The band gap, effective electron mass, density and formation energy of 8 crystals that contain silver were calculated with vdW-DF3-opt2 in Quantum ESPRESSO and are gathered in the table that follows.

| crystal | band gap (eV) | electron mass (mₑ) | density (g/cm³) | formation energy (eV/atom) |
|---|---|---|---|---|
| Mg2GaAgS4 (I-42m) | 1.99 | 0.212 | 3.329 | -1.082 |
| MgZnGaAgS4 (I-4) | 1.71 | 0.183 | 3.857 | -0.908 |
| BeAg2GeS4 (I-42m) | 0.58 | 0.169 | 4.523 | -0.483 |
| Zn2GaAgS4 (I-42m) | 1.33 | 0.145 | 4.418 | -0.734 |
| GaCd2AgS4 (I-42m) | 0.81 | 0.114 | 4.722 | -0.650 |
| Zn2AlAgSe4 (I-42m) | 1.05 | 0.106 | 5.138 | -0.665 |
| GaCd2AgSe2S2 (Fmm2) | 0.58 | 0.080 | 5.205 | -0.575 |
| GaCd2AgSe4 (I-42m) | 0.30 | 0.045 | 5.604 | -0.510 |

There is a broad tendency for the density to move opposite to the effective electron mass, so that a larger effective electron mass mostly comes with a lower density. Among the crystals that break the pattern are BeAg2GeS4 and Zn2GaAgS4, where a larger effective electron mass for BeAg2GeS4 (0.169 mₑ against 0.145 mₑ) goes with a higher density (4.523 g/cm³ against 4.418 g/cm³).